A comparison of volume per atom and maximum zone-centre phonon frequency without LO shift across crystals of space group I-42d

For 14 crystals of space group I-42d, we collect here the volume per atom and maximum zone-centre phonon frequency without LO shift as obtained from SevenNet-l3i5 calculations carried out in SevenNet.

| crystal | volume per atom (Å³) | max. phonon at Γ, no LO shift (cm⁻¹) |
|---|---|---|
| AlCuO2 | 11.4 | 718.5 |
| LiInTe2 | 34.1 | 310.8 |
| AlCuTe2 | 28.0 | 308.4 |
| MgSiP2 | 21.2 | 426.6 |
| InCuSe2 | 25.4 | 202.9 |
| MgSiAs2 | 24.1 | 355.2 |
| ZnBeS2 | 17.1 | 543.4 |
| MgSiN2 | 10.8 | 840.3 |
| AlAuTe2 | 31.4 | 283.1 |
| GaCuSe2 | 22.6 | 231.8 |
| InAgS2 | 25.3 | 295.4 |
| BaGeH2O4 | 13.2 | 1353.7 |
| CaGeH2O4 | 10.5 | 1415.9 |
| AlAuS2 | 21.6 | 405.4 |

In terms of maximum zone-centre phonon frequency without LO shift, the table spans from InCuSe2, at 202.9 cm⁻¹, up to CaGeH2O4, at 1415.9 cm⁻¹. In most cases, a crystal with a higher maximum zone-centre phonon frequency without LO shift than another has a smaller volume per atom. An example of an exception is provided by LiInTe2 and GaCuSe2. The maximum zone-centre phonon frequency without LO shift is higher for LiInTe2 (310.8 cm⁻¹) than for GaCuSe2 (231.8 cm⁻¹), but the volume per atom is larger for LiInTe2, at 34.1 Å³ against 22.6 Å³. A second exception concerns AlAuTe2 and InCuSe2. Although AlAuTe2 has the higher maximum zone-centre phonon frequency without LO shift (283.1 cm⁻¹ against 202.9 cm⁻¹), its volume per atom is larger than that of InCuSe2 (31.4 Å³ against 25.4 Å³). The mean maximum zone-centre phonon frequency without LO shift is 1162.7 cm⁻¹ among the 3 crystals that contain oxygen and 382.1 cm⁻¹ among the remaining ones. When one element is replaced by the next down its group of the periodic table, the maximum zone-centre phonon frequency without LO shift falls at each step: MgSiN2 840.3 cm⁻¹, MgSiP2 426.6 cm⁻¹, MgSiAs2 355.2 cm⁻¹.